Crystals of space group R-3m: elastic constant C12 and formation energy

For 9 crystals of space group R-3m we calculated the elastic constant C12 and formation energy with LDA in SIESTA 5.4.2, and the table collects those values.

```
crystal   C12 (GPa)  formation energy (eV/atom)
Sc2Te2Se         20                       −1.41
SrPbSe2          27                       −1.41
CaPbSe2          30                       −1.38
Zn3CdCl8         30                       −1.32
CaCN2            45                       −1.18
HgSnS2           68                       −0.42
InAgSe2          57                       −0.33
LiAgH2           65                       −0.22
In2CN           108                        0.67
```

If you sort by elastic constant C12, you'll see that the formation energy mostly goes up along with it, so a higher elastic constant C12 tends to come with a higher formation energy. Against the trend, HgSnS2 has a higher elastic constant C12 than InAgSe2, 68 GPa against 57 GPa, and a formation energy that is lower, −0.42 eV/atom against −0.33 eV/atom. Take the 4 crystals that contain selenium. Their mean formation energy is −1.13 eV/atom. For the remaining crystals it's −0.49 eV/atom.